**Crystals that contain arsenic with their calculated minimum optical phonon frequency and volume per atom**

Listed are 10 crystals that contain arsenic and their minimum optical phonon frequency and volume per atom. The calculations used PBEsol and were carried out in GPAW 26.7.0.

```
crystal	min. optical phonon at Γ (cm⁻¹)	volume per atom (Å³)
CaAlAsO (P6_3mc)	75.01	18.41
ScAlAs2 (P-4m2)	61.81	25.34
Na3As (P6_3/mmc)	60.00	24.72
Ga5SbAs4 (Cm)	51.40	24.07
Ba2AuPtAs2 (P-6m2)	49.91	26.18
CdSnAsP (I2_12_12_1)	47.47	26.36
Ga2InAs3 (P3m1)	42.68	24.69
RbSnAs (P6_3mc)	35.03	32.71
SrCdAsI (Pmm2)	16.82	40.52
Y4As2Te3 (P-6m2)	-36.57	30.10
```

CaAlAsO has the highest minimum optical phonon frequency in the table, 75.01 cm⁻¹. The lowest minimum optical phonon frequency belongs to Y4As2Te3, at -36.57 cm⁻¹. Where the volume per atom is larger, the minimum optical phonon frequency is mostly lower. Not every crystal fits. ScAlAs2 has the larger volume per atom (25.34 Å³, against 24.07 Å³ for Ga5SbAs4) but the higher minimum optical phonon frequency (61.81 cm⁻¹, against 51.40 cm⁻¹). Negative values in the table are imaginary frequencies, written with a minus sign. Where one appears, the structure is not stable as given.